# Results for point defects in crystals that contain indium: defect formation energy and maximum shift of a host atom

The table below lists the defect formation energy and maximum shift of a host atom of 9 point defects in crystals that contain indium, calculated with MACE-MPA-0 in MACE.

| crystal | crystal structure | defect | defect formation energy (eV) | max. shift of a host atom (Å) |
|---|---|---|---|---|
| NaInO2 | R-3m | Na vacancy, cell of 27 atoms | 3.1 | 0.086 |
| GaIn2P3 | P3m1 | Ga vacancy, cell of 23 atoms | 2.9 | 0.204 |
| In2Ge2O7 | Fd-3m | O interstitial, cell of 45 atoms | 2.0 | 0.941 |
| In6SbAsP4 | Pm | Sb-on-In antisite (site 1 of 6), cell of 24 atoms | 1.3 | 0.095 |
| InSb | wurtzite | In vacancy, cell of 35 atoms | 1.1 | 0.384 |
| La3Sc2InN6 | P3m1 | N vacancy (site 1 of 6), cell of 35 atoms | 1.0 | 0.256 |
| TiVIn3Cu3 | P4mm | Ti vacancy, cell of 31 atoms | 0.9 | 0.427 |
| Li2InNi | F-43m | Ni vacancy, cell of 31 atoms | 0.6 | 0.056 |
| Mg2In3Ag3 | P-6m2 | Mg vacancy (site 1 of 2), cell of 23 atoms | 0.3 | 0.342 |

Of the crystals listed, the O interstitial in In2Ge2O7 has the largest maximum shift of a host atom, at 0.941 Å, while the Ni vacancy in Li2InNi has the smallest, at 0.056 Å. The maximum shift of a host atom and the defect formation energy vary largely independently of each other in these data.